For 9 crystals of two elements, the mean nearest-neighbour distance and minimum direct gap were calculated with BEEF-vdW, using VASP 6.6.1. The values are collected below. Unlike the other columns, the mean atomic mass comes from the formula, not from the calculations.

```
crystal         mean nearest-neighbour distance (Å)  minimum direct gap (eV)  mean atomic mass (u)
LiO (P6_3/mmc)                                1.812                      2.1                 11.47
AlO (I4/mmm)                                  1.941                      3.5                 21.49
MgO (R3m)                                     1.997                      3.6                 20.15
GaO (I4/mmm)                                  2.044                      1.2                 42.86
BiO2 (C2/c)                                   2.148                      1.2                 80.33
Y2O3 (P-3m1)                                  2.287                      4.5                 45.16
SiSe2 (C222_1)                                2.313                      1.9                 62.01
La2O3 (P-3m1)                                 2.451                      4.0                 65.16
CdS (P4_2/mnm)                                2.556                      1.3                 72.23
```

The mean atomic mass and the mean nearest-neighbour distance tend to go together. A higher mean atomic mass usually comes with a larger mean nearest-neighbour distance. One case against the tendency: BiO2 has a mean atomic mass of 80.33 u and SiSe2 one of 62.01 u, but the mean nearest-neighbour distance of BiO2 (2.148 Å) is smaller than that of SiSe2 (2.313 Å). The mean nearest-neighbour distance ranges from 1.812 Å for LiO up to 2.556 Å for CdS.